### Crystals of space group I-42d that contain phosphorus: lattice parameter a, density and minimum optical phonon frequency

All values in the table below are results of calculations with PET-OMAD-S in UPET 0.3.1. They give the lattice parameter a, density and minimum optical phonon frequency of 19 crystals of space group I-42d that contain phosphorus.

```
crystal   a (Å)  density (g/cm³)  min. optical phonon at Γ (cm⁻¹)
CdGeP2   5.7184              4.6                             57.8
ZnGeP2   5.4274              4.2                             93.2
CuGeP2   5.2991              4.5                             91.9
CuPN2    4.4126              5.4                            111.5
BeSnP2   5.3715              4.0                             95.6
LiPN2    4.5446              2.9                            302.7
CuSiP2   5.2503              3.7                             90.7
Ga2AsP   5.5513              4.8                             77.3
In2AsP   5.9862              5.2                             56.7
SiPbP2   6.6572              5.6                             38.1
ZnSnP2   5.6207              4.6                             78.8
Ga2BiP   5.8894              6.3                             46.3
GePbP2   6.7031              6.0                             30.8
Al2AsP   5.5716              3.1                             98.7
MgGeP2   5.7558              3.0                             96.6
CdSiP2   5.6448              4.0                             62.7
GaAlP2   5.4540              3.2                            105.8
Si2BP    4.9480              2.7                            196.4
Ga2SbP   5.7767              5.1                             68.2
```

A larger lattice parameter a goes, as a rule, with a lower minimum optical phonon frequency. An exception is Al2AsP compared with CuSiP2. Although Al2AsP has the larger lattice parameter a, 5.5716 Å against 5.2503 Å, its minimum optical phonon frequency of 98.7 cm⁻¹ is higher than the 90.7 cm⁻¹ of CuSiP2. For Ga2AsP 5.5513 Å, Ga2SbP 5.7767 Å, Ga2BiP 5.8894 Å, in which one element moves down its group, each step brings an increase in lattice parameter a.